Below are calculated values of the minimum direct gap and electron affinity for 10 sheets that contain sulfur. The method is LDA, and the program is Quantum ESPRESSO. Before these calculations, the structures were relaxed with r2SCAN+D3(BJ).

```
crystal                  form  minimum direct gap (eV)  electron affinity (eV)
ZrHfS4           single layer                    1.089                    5.51
MoS2                 5 layers                    1.646                    4.59
WMoTe2S2             2 layers                    1.204                    4.13
MoSeS                2 layers                    1.519                    4.33
WMoSe2S2             3 layers                    1.351                    4.36
Hf2TiS6          single layer                    0.542                    5.83
NbSeSBr2             2 layers                    1.050                    4.65
Bi2S3     parallel, S over Bi                    0.781                    5.61
GaS        parallel, S over S                    2.256                    4.08
ZrS2                 5 layers                    1.488                    5.64
```

The table shows an inverse link. A larger electron affinity mostly comes with a smaller minimum direct gap. MoS2 does not fit the pattern when set beside WMoTe2S2. Its electron affinity is larger (4.59 eV against 4.13 eV). Its minimum direct gap is larger (1.646 eV against 1.204 eV). Compare WMoTe2S2 with GaS. Their values of electron affinity are close, at 4.13 eV and 4.08 eV. Their values of minimum direct gap are not: 1.204 eV and 2.256 eV.